In this round I calculated work function and density of states near the Fermi level for 8 films with (110) faces using CP2K with optB88-vdW, and I list the values here. The crystal structures used here had already been relaxed with r2SCAN before I ran these calculations.

```
crystal       crystal structure    film  work function (eV)  DOS within 0.2 eV of the Fermi level (states/eV per atom)
Ir(110)                     fcc  12.2 Å                5.33                                                       1.28
V2In(110)                I4/mmm   4.5 Å                4.69                                                       1.17
NbRh(110)                P4/mmm   6.0 Å                4.64                                                       1.07
MgNbPt2(110)             P4/mmm   4.0 Å                4.54                                                       0.83
WMoSi4(110)              P4/mmm   6.8 Å                4.53                                                       0.62
NbO(110)                  Pm-3m   6.9 Å                3.31                                                       0.80
LaIrP(110)               I4_1md   4.4 Å                3.14                                                       0.58
ZrTiN2(110)              P4/mmm   8.8 Å                2.56                                                       0.45
```

Broadly, a crystal with a larger work function also has a higher density of states near the Fermi level in these results. The trend does not hold for WMoSi4(110) and NbO(110). Although the work function of WMoSi4(110) is larger (4.53 eV compared with 3.31 eV), its density of states near the Fermi level of 0.62 states/eV per atom is lower than the 0.80 states/eV per atom of NbO(110). Ir(110) comes out with the highest density of states near the Fermi level in the table, 1.28 states/eV per atom, while the lowest density of states near the Fermi level, 0.45 states/eV per atom, belongs to ZrTiN2(110).